Computed values of density of states near the Fermi level and maximum atomic spin moment for point defects in crystals that contain manganese

This table gives calculated values of the density of states near the Fermi level and maximum atomic spin moment for 13 point defects in crystals that contain manganese, with every calculation done in the unnamed plane-wave code at the r2SCAN level.

```json
[
  {"crystal": "MnPt7", "crystal structure": "Fm-3m", "defect": "O interstitial, cell of 33 atoms", "DOS within 0.4 eV of the Fermi level (states/eV per atom)": 0.94, "max. spin moment of an atom (μB)": 4.20},
  {"crystal": "MnPt8", "crystal structure": "I4/mmm", "defect": "C interstitial, cell of 28 atoms", "DOS within 0.4 eV of the Fermi level (states/eV per atom)": 0.87, "max. spin moment of an atom (μB)": 4.10},
  {"crystal": "MnGaCo2", "crystal structure": "Heusler", "defect": "Al-doped, cell of 32 atoms", "DOS within 0.4 eV of the Fermi level (states/eV per atom)": 0.78, "max. spin moment of an atom (μB)": 3.04},
  {"crystal": "Mn2CoNi9", "crystal structure": "P4/mmm", "defect": "Fe-doped, cell of 48 atoms", "DOS within 0.4 eV of the Fermi level (states/eV per atom)": 0.71, "max. spin moment of an atom (μB)": 3.67},
  {"crystal": "MnZnNi6", "crystal structure": "P4/mmm", "defect": "In-doped, cell of 32 atoms", "DOS within 0.4 eV of the Fermi level (states/eV per atom)": 0.70, "max. spin moment of an atom (μB)": 3.62},
  {"crystal": "Sc2MnPt9", "crystal structure": "P4/mmm", "defect": "Mn-on-Pt antisite (site 1 of 4), cell of 24 atoms", "DOS within 0.4 eV of the Fermi level (states/eV per atom)": 0.61, "max. spin moment of an atom (μB)": 4.20},
  {"crystal": "MnFeNi6", "crystal structure": "Fm-3m", "defect": "Pd-doped, cell of 32 atoms", "DOS within 0.4 eV of the Fermi level (states/eV per atom)": 0.53, "max. spin moment of an atom (μB)": 3.55},
  {"crystal": "Mn2P", "crystal structure": "P-62m", "defect": "16.7% B", "DOS within 0.4 eV of the Fermi level (states/eV per atom)": 0.51, "max. spin moment of an atom (μB)": 3.16},
  {"crystal": "MnAl", "crystal structure": "P4/mmm", "defect": "Ge-doped, cell of 32 atoms", "DOS within 0.4 eV of the Fermi level (states/eV per atom)": 0.50, "max. spin moment of an atom (μB)": 2.90},
  {"crystal": "ScMnAsO", "crystal structure": "P4/nmm", "defect": "Sc interstitial, cell of 33 atoms", "DOS within 0.4 eV of the Fermi level (states/eV per atom)": 0.46, "max. spin moment of an atom (μB)": 3.56},
  {"crystal": "Mn5Si3", "crystal structure": "P6_3/mcm", "defect": "Sn-doped, cell of 32 atoms", "DOS within 0.4 eV of the Fermi level (states/eV per atom)": 0.42, "max. spin moment of an atom (μB)": 3.48},
  {"crystal": "Sr3MnN3", "crystal structure": "P6_3/m", "defect": "B-doped, cell of 28 atoms", "DOS within 0.4 eV of the Fermi level (states/eV per atom)": 0.32, "max. spin moment of an atom (μB)": 1.56},
  {"crystal": "MnGa4", "crystal structure": "Im-3m", "defect": "Fe-doped, cell of 30 atoms", "DOS within 0.4 eV of the Fermi level (states/eV per atom)": 0.29, "max. spin moment of an atom (μB)": 2.79}
]
```

- The maximum atomic spin moment and the density of states near the Fermi level appear to be linked, since a larger maximum atomic spin moment generally comes with a higher density of states near the Fermi level in this set.
- One exception can be seen when comparing the Sc interstitial in ScMnAsO with Al-doped MnGaCo2. Although the Sc interstitial in ScMnAsO has the larger maximum atomic spin moment (3.56 μB against 3.04 μB), its density of states near the Fermi level of 0.46 states/eV per atom is lower than that of Al-doped MnGaCo2, which is 0.78 states/eV per atom.
- This is not the only exception, as the values for the Mn-on-Pt antisite in Sc2MnPt9 and Fe-doped Mn2CoNi9 show too: at 4.20 μB, the maximum atomic spin moment of the Mn-on-Pt antisite in Sc2MnPt9 is larger than the 3.67 μB of Fe-doped Mn2CoNi9, but the density of states near the Fermi level of the Mn-on-Pt antisite in Sc2MnPt9, 0.61 states/eV per atom, is lower than the 0.71 states/eV per atom of Fe-doped Mn2CoNi9.
- Of all the crystals in the table, the O interstitial in MnPt7 has the highest density of states near the Fermi level at 0.94 states/eV per atom, while Fe-doped MnGa4 has the lowest density of states near the Fermi level at 0.29 states/eV per atom.
- If the table is split into the 3 crystals that contain platinum and the others, the mean density of states near the Fermi level is 0.81 states/eV per atom for the first group and 0.52 states/eV per atom for the second.